Listed here are 7 crystals of four elements with their effective electron mass and effective hole mass. The values come from calculations with r2SCAN, run in VASP 6.6.1. The crystal structures had been relaxed with HSE06+D3 before these calculations.

\begin{tabular}{lrrr}
\hline
crystal & structure & electron mass (mₑ) & hole mass (mₑ) \\
\hline
Bi2TeSeS & C2/m & 0.14 & 0.317 \\
Bi6Te3Se4S2 & P-1 & 0.17 & 0.749 \\
H3C4S3N & P2\_1/c & 1.03 & 1.197 \\
H4SeCN2 & Pmc2\_1 & 1.89 & 1.177 \\
H4CSN2 & P-42\_1m & 1.76 & 2.291 \\
H4CN2O & P-42\_1m & 0.77 & 4.991 \\
Sb6Te3Se4S2 & P-1 & 0.16 & 0.425 \\
\hline
\end{tabular}

- Crystals with a larger effective hole mass tend to have a larger effective electron mass as well.
- Compared with H4SeCN2, H4CN2O has a larger effective hole mass, 4.991 mₑ against 1.177 mₑ. Even so, its effective electron mass of 0.77 mₑ is smaller than that of H4SeCN2, 1.89 mₑ.
- Similar effective hole mass does not imply similar effective electron mass: H3C4S3N (1.197 mₑ, 1.03 mₑ) and H4SeCN2 (1.177 mₑ, 1.89 mₑ) show this.